### Maximum shift of a host atom and defect formation energy across point defects in crystals that contain tellurium

The table below lists the maximum shift of a host atom and defect formation energy of 15 point defects in crystals that contain tellurium, all calculated with MACE-MPA-0+D3(BJ) in MACE 0.3.16.

| crystal | crystal structure | defect | max. shift of a host atom (Å) | defect formation energy (eV) |
|---|---|---|---|---|
| Mo2TeSe3 | Pmn2_1 | Te-on-Se antisite (site 2 of 3), cell of 24 atoms | 0.1 | 0.68 |
| Mg2ZnCdTe4 | Pm | Te vacancy (next to 1 Cd, 1 Mg and 2 Zn), cell of 31 atoms | 1.4 | 3.12 |
| ZnCdTe2 | R3m | Te interstitial, cell of 29 atoms | 1.4 | 1.68 |
| Mo4Te3SeS4 | Cm | Te-on-S antisite (site 2 of 4), cell of 24 atoms | 0.2 | 1.16 |
| MgZn3Te4 | I-42m | Zn interstitial, cell of 33 atoms | 0.2 | 1.56 |
| MgZn2Te3 | P3m1 | Te vacancy (next to 1 Mg and 3 Zn), cell of 23 atoms | 1.1 | 3.42 |
| Ga4Te3Se | P3m1 | Li interstitial, +2.25% biaxial strain in the (0001) plane, cell of 33 atoms | 0.1 | -0.95 |
| Sb2Te2Se | R3m | Te vacancy (3-fold site), cell of 34 atoms | 0.2 | 1.31 |
| Sb2Te2O | C2/m | O vacancy, cell of 29 atoms | 0.6 | 3.02 |
| BiTe | P-3m1 | B interstitial, cell of 37 atoms | 0.3 | 2.72 |
| BiSb3Te6 | R3m | Te vacancy (site 4 of 6), cell of 29 atoms | 0.1 | 1.41 |
| BiSbTe2Se | R3m | Bi interstitial, cell of 31 atoms | 3.4 | 0.97 |
| Mo2Te2SeS | P3m1 | Te-on-S antisite, cell of 24 atoms | 0.1 | 0.87 |
| Zn2HgTe2Se | P3m1 | Te-on-Hg antisite, cell of 24 atoms | 0.9 | 1.44 |
| Ga4TeSe3 | P3m1 | Se-on-Te antisite, cell of 32 atoms | 0.1 | -0.72 |

Crystals with a larger maximum shift of a host atom mostly have a higher defect formation energy as well, though not in every case. The Bi interstitial in BiSbTe2Se and the B interstitial in BiTe go against this. The Bi interstitial in BiSbTe2Se has the larger maximum shift of a host atom of the two (3.4 Å against 0.3 Å), yet its defect formation energy is lower: 0.97 eV against 2.72 eV. Of all the crystals here, the Li interstitial in Ga4Te3Se has the lowest defect formation energy, -0.95 eV, and the Te vacancy in MgZn2Te3 the highest, 3.42 eV.